For 13 point defects in crystals that contain oxygen, the table shows the outward shift of the neighbours and gap between filled and empty levels. These were obtained from PBE calculations in VASP.

| crystal | crystal structure | defect | mean outward shift of neighbours (Å) | gap between filled and empty levels (eV) |
|---|---|---|---|---|
| GaInO3 | R32 | Ga-on-In antisite, cell of 40 atoms | -0.1 | 1.3 |
| HfTiO4 | Pmma | Ti-on-Hf antisite, cell of 24 atoms | -0.1 | 3.5 |
| MgTi2MnO6 | R3 | Ti-on-Mn antisite, cell of 40 atoms | -0.1 | 0.0 |
| ScGa3O6 | R3 | Ga-on-Sc antisite, cell of 40 atoms | -0.1 | 2.7 |
| LaAgO2 | R-3m | Ag-on-La antisite, cell of 28 atoms | 0.0 | 0.7 |
| Li2NbCo3O8 | P6_3mc | Nb-on-Co antisite, cell of 28 atoms | 0.1 | 0.1 |
| AlGa2InO6 | R3 | Ga-on-Al antisite, cell of 40 atoms | 0.1 | 2.3 |
| ZrHfO4 | Pban | Hf vacancy, cell of 23 atoms | 0.1 | 0.3 |
| AlInCdO4 | Imma | In vacancy, cell of 27 atoms | 0.1 | 0.0 |
| TiMnO3 | R-3 | Mn vacancy, cell of 39 atoms | 0.2 | 0.0 |
| CrFeO3 | R-3 | Cr vacancy, cell of 39 atoms | 0.2 | 0.0 |
| Mg2Cd3O5 | C2/m | Mg vacancy, cell of 29 atoms | 0.2 | 0.0 |
| CdO | zinc blende | Cd vacancy, cell of 31 atoms | 0.3 | 0.0 |

Among the crystals, 3 contain gallium. Their mean gap between filled and empty levels is 2.1 eV, against 0.5 eV for the rest. Most crystals with a larger outward shift of the neighbours have a smaller gap between filled and empty levels. The rule is not strict. Compare the Ga-on-Al antisite in AlGa2InO6 with the Ti-on-Mn antisite in MgTi2MnO6. The outward shift of the neighbours is larger for the Ga-on-Al antisite in AlGa2InO6 (0.1 Å) than for the Ti-on-Mn antisite in MgTi2MnO6 (-0.1 Å). Still, the gap between filled and empty levels of the Ga-on-Al antisite in AlGa2InO6 is larger, at 2.3 eV against 0.0 eV.